For a first look at films with (110) faces, the table shows the mean nearest-neighbour distance and surface energy of 18 of them, as calculated with SevenNet-l3i5 in SevenNet.

```
crystal       crystal structure    film  mean nearest-neighbour distance (Å)  surface energy (J/m²)
BN(110)             zinc blende  10.2 Å                                 1.53                    2.2
LiInO2(110)            I4_1/amd   6.1 Å                                 1.97                    1.3
Ti2N(110)              I4_1/amd   4.4 Å                                 1.97                    2.0
MgF2(110)                rutile   9.8 Å                                 1.97                    0.6
Mg4ZnO5(110)               I4/m  14.2 Å                                 2.06                    1.5
Mo6C5(110)                 C2/m  13.2 Å                                 2.06                    2.1
NiCu2(110)             fluorite   5.6 Å                                 2.34                    1.2
AlCo2Pt(110)               Pmmm   8.5 Å                                 2.48                    1.6
TiNbRu2(110)            Heusler   4.4 Å                                 2.51                    1.8
MnNiSb(110)        half-Heusler  10.4 Å                                 2.54                    1.2
CuI(110)            zinc blende  10.6 Å                                 2.57                    0.1
HgSe(110)           zinc blende   4.4 Å                                 2.61                    0.1
AlPt(110)                P4/mmm   9.1 Å                                 2.61                    1.0
CdSnAs2(110)              I-42d   6.5 Å                                 2.64                    0.4
ScCu(110)             CsCl type  13.8 Å                                 2.67                    0.9
ScAl(110)             CsCl type  21.3 Å                                 2.91                    1.1
Li2LuIn(110)            Heusler   9.6 Å                                 2.92                    0.5
PbBi(110)                P4/mmm  12.2 Å                                 3.38                    0.2
```

The surface energy and the mean nearest-neighbour distance tend to move in opposite directions: where the surface energy is higher, the mean nearest-neighbour distance is mostly smaller. TiNbRu2(110) and MgF2(110) go against this. With 1.8 J/m², TiNbRu2(110) has the higher surface energy (for MgF2(110) it is 0.6 J/m²), but the mean nearest-neighbour distance of TiNbRu2(110), 2.51 Å, is larger than that of MgF2(110), 1.97 Å. A further exception shows up when we compare ScAl(110) with CuI(110). Even though ScAl(110) has the higher surface energy of the two (1.1 J/m² versus 0.1 J/m²), the mean nearest-neighbour distance of ScAl(110) is larger, with 2.91 Å while CuI(110) reaches 2.57 Å.